# Density and mean nearest-neighbour distance across crystals that contain caesium

We now look at 10 crystals that contain caesium. Their density and mean nearest-neighbour distance, as given below, come from PBE+D3 calculations carried out in CP2K. The mean atomic mass is not a calculated result. It follows directly from the chemical formula.

\begin{tabular}{lrrrr}
\hline
crystal & structure & mean atomic mass (u) & density (g/cm³) & mean nearest-neighbour distance (Å) \\
\hline
Cs2BaPbBr6 & P4/mmm & 108.98 & 3.9 & 3.2627 \\
Cs2BaPbCl6 & P4/mmm & 82.30 & 3.4 & 3.1275 \\
Cs2O & R-3m & 93.94 & 4.4 & 2.9019 \\
Cs2LiSbCl6 & P4/mmm & 60.72 & 3.2 & 2.8219 \\
Cs2BaPbI6 & P4/mmm & 137.18 & 4.1 & 3.4752 \\
CsPbBr3 & cubic perovskite & 115.96 & 4.6 & 3.2114 \\
Cs2NaBiI6 & P4/mmm & 125.92 & 4.4 & 3.3332 \\
Cs3HI2 & P4/mmm & 108.92 & 3.1 & 3.5431 \\
Cs3Sb & P6\_3/mmc & 130.12 & 3.8 & 3.8927 \\
CsCdH3 & cubic perovskite & 49.67 & 5.2 & 2.3288 \\
\hline
\end{tabular}

Crystals with a larger mean nearest-neighbour distance mostly have a higher mean atomic mass as well, although this is a tendency rather than a strict rule. An exception appears with Cs3HI2 and CsPbBr3. The mean atomic mass of Cs3HI2 is lower (108.92 u, against 115.96 u for CsPbBr3), even though Cs3HI2 has the larger mean nearest-neighbour distance (3.5431 Å, against 3.2114 Å).